### The band gaps of crystals that contain cadmium

For 10 crystals that contain cadmium, the band gaps were calculated with HSE06@PBE using GPAW 26.7.0, and the results are collected in the following table. The geometries were taken from an earlier relaxation with r2SCAN. The mean atomic mass listed in the table is obtained from the formula, not from the calculations.

```
crystal        structure  band gap (eV)  mean atomic mass (u)
ZnCdSi2O6             R3           4.73                    33
CdCO3               Pnma           4.64                    34
MgZn3Cd2O6            Cm           2.11                    45
Mg2ZnCd3S6          P2/m           1.14                    54
Y2CdS4            spinel           2.14                    60
HfCd4SnO8           P2/m           2.40                    62
Cd5HgS6             P3m1           1.55                    80
MgZn2CdTe2Se2       Cmm2           1.72                    85
MgIn4CdSe8         F-43m           1.24                    88
Zn4CdTe4Se           R3m           1.08                    96
```

In these crystals, a higher mean atomic mass generally goes along with a smaller band gap. Comparing MgZn2CdTe2Se2 with Mg2ZnCd3S6 shows a departure from the tendency: MgZn2CdTe2Se2 has the higher mean atomic mass (85 u versus 54 u) but the larger band gap (1.72 eV versus 1.14 eV). HfCd4SnO8 and MgZn3Cd2O6 also go against the tendency. Although the mean atomic mass of HfCd4SnO8 is higher (62 u compared with 45 u for MgZn3Cd2O6), its band gap of 2.40 eV is larger than the 2.11 eV found for MgZn3Cd2O6. The band gap ranges from 1.08 eV for Zn4CdTe4Se to 4.73 eV for ZnCdSi2O6. The 4 crystals that contain oxygen have a mean band gap of 3.47 eV, while the mean for the remaining crystals is 1.48 eV.